# Poisson's ratio, bulk modulus and density of crystals that contain oxygen

Each of the 10 crystals that contain oxygen in the table was calculated with rigid-ion Morse in LAMMPS, and the table gives the resulting Poisson's ratio, bulk modulus and density.

| crystal | structure | Poisson's ratio | bulk modulus (GPa) | density (g/cm³) |
|---|---|---|---|---|
| ZrSiGeSnO8 | I-4m2 | 0.355 | 223.85 | 5.348 |
| Ti3SnO8 | C222 | 0.323 | 182.77 | 4.552 |
| CaMgFe4O8 | R3m | 0.345 | 173.92 | 4.500 |
| Ba3Sr2CaO6 | P-62m | 0.295 | 66.88 | 5.488 |
| Zn4SiSnO8 | I-4 | 0.375 | 120.99 | 5.139 |
| Ba2MnO3 | C2/c | 0.303 | 60.11 | 5.715 |
| Li2Sn2O5 | Ccc2 | 0.399 | 49.05 | 3.894 |
| CaSnO3 | cubic perovskite | 0.253 | 159.26 | 5.308 |
| TiO2 | Pbcn | 0.284 | 221.34 | 4.246 |
| BaSr2O3 | Cmcm | 0.284 | 65.27 | 5.430 |

Of all the entries, ZrSiGeSnO8 reaches the highest bulk modulus and Li2Sn2O5 the lowest, with 223.85 GPa and 49.05 GPa respectively. The bulk modulus and the density vary largely independently of one another across the table.